**Computed values of Debye temperature and maximum zone-centre phonon frequency without LO shift across crystals that contain antimony**

This section reports calculated Debye temperature and maximum zone-centre phonon frequency without LO shift for 8 crystals that contain antimony. All values were obtained with PET-OMAD-S as implemented in UPET.

| crystal | elastic Debye temperature (K) | max. phonon at Γ, no LO shift (cm⁻¹) |
|---|---|---|
| Al2In3SbP4 (Cm) | 306.7 | 416.9 |
| Al2SbP (R3m) | 336.9 | 410.0 |
| Ga6Sb3AsP2 (Pmm2) | 284.6 | 325.4 |
| In6SbAs3P2 (Cm) | 234.7 | 307.1 |
| AlSb3As3P (Pm) | 241.7 | 270.3 |
| NbSb2 (C2/m) | 327.6 | 237.6 |
| InAuPdSb (P3m1) | 186.5 | 191.3 |
| CdAgSb (half-Heusler) | 110.8 | 128.9 |

Of the crystals in the table, Al2In3SbP4 has the highest maximum zone-centre phonon frequency without LO shift at 416.9 cm⁻¹, and CdAgSb the lowest at 128.9 cm⁻¹. Crystals with a higher Debye temperature tend to have a higher maximum zone-centre phonon frequency without LO shift as well, although the relation is not strict. Not every pair follows the trend, however. NbSb2 has a higher Debye temperature than Ga6Sb3AsP2, with 327.6 K compared with 284.6 K, but its maximum zone-centre phonon frequency without LO shift of 237.6 cm⁻¹ is lower than the 325.4 cm⁻¹ of Ga6Sb3AsP2. Among the crystals in the table, 5 contain phosphorus. Their mean maximum zone-centre phonon frequency without LO shift is 345.9 cm⁻¹, while that of the rest is 185.9 cm⁻¹.